Crystals with the wurtzite structure: band gaps

PBE0 calculations in PySCF supplied the band gaps of the 11 crystals with the wurtzite structure in the following table. Before these calculations, all structures were relaxed with PBEsol. Mean atomic masses were obtained from the formulae rather than computed.

| crystal | mean atomic mass (u) | band gap (eV) |
|---|---|---|
| BN | 12.4 | 7.3 |
| AlN | 20.5 | 6.4 |
| MgSe | 51.6 | 4.2 |
| AlP | 29.0 | 3.4 |
| CdS | 72.2 | 2.7 |
| CuCl | 49.5 | 2.4 |
| InP | 72.9 | 2.0 |
| BSb | 66.3 | 2.0 |
| GaSb | 95.7 | 1.3 |
| InN | 64.4 | 1.3 |
| InAs | 94.9 | 0.8 |

The largest band gap belongs to BN (7.3 eV) and the smallest to InAs (0.8 eV). Sorting the table by band gap shows the mean atomic mass decreasing for the most part. The tendency fails for CdS relative to InN: the band gap is larger for CdS (2.7 eV, as against 1.3 eV), whereas the mean atomic mass is higher (72.2 u, as against 64.4 u).